## Table of mean nearest-neighbour distance, density, minimum direct gap and elastic constant C12 for crystals of space group P3m1

Below are the mean nearest-neighbour distance, density, minimum direct gap and elastic constant C12 of 10 crystals of space group P3m1. All values come from calculations with PBE+D3(BJ) in CP2K.

| crystal | mean nearest-neighbour distance (Å) | density (g/cm³) | minimum direct gap (eV) | C12 (GPa) |
|---|---|---|---|---|
| Al2GaSb3 | 2.67 | 4.62 | 0.554 | 33 |
| Cd2HgSeS2 | 2.57 | 5.85 | 0.184 | 44 |
| AlIn2As3 | 2.55 | 5.00 | 0.146 | 39 |
| Sn2SeS3 | 2.63 | 4.91 | 1.099 | 32 |
| Al3AsP2 | 2.38 | 2.86 | 2.449 | 51 |
| LaAlTe3 | 2.82 | 5.20 | 0.384 | 22 |
| ZnCd2SeS2 | 2.46 | 4.90 | 0.676 | 43 |
| Al2SbAs | 2.52 | 4.01 | 0.334 | 40 |
| Al2GaP3 | 2.36 | 2.95 | 2.149 | 52 |
| LaInTe3 | 2.95 | 5.64 | 0.551 | 24 |

- Of the crystals in the table, Al2GaP3 has the highest elastic constant C12 (52 GPa) and LaAlTe3 has the lowest elastic constant C12 (22 GPa).
- As a tendency, a larger mean nearest-neighbour distance goes with a lower elastic constant C12. A few crystals may depart from it.
- The trend does not hold for Cd2HgSeS2 and Al2SbAs. Although Cd2HgSeS2 has the larger mean nearest-neighbour distance, 2.57 Å compared with 2.52 Å, its elastic constant C12 of 44 GPa is higher than that of Al2SbAs, 40 GPa.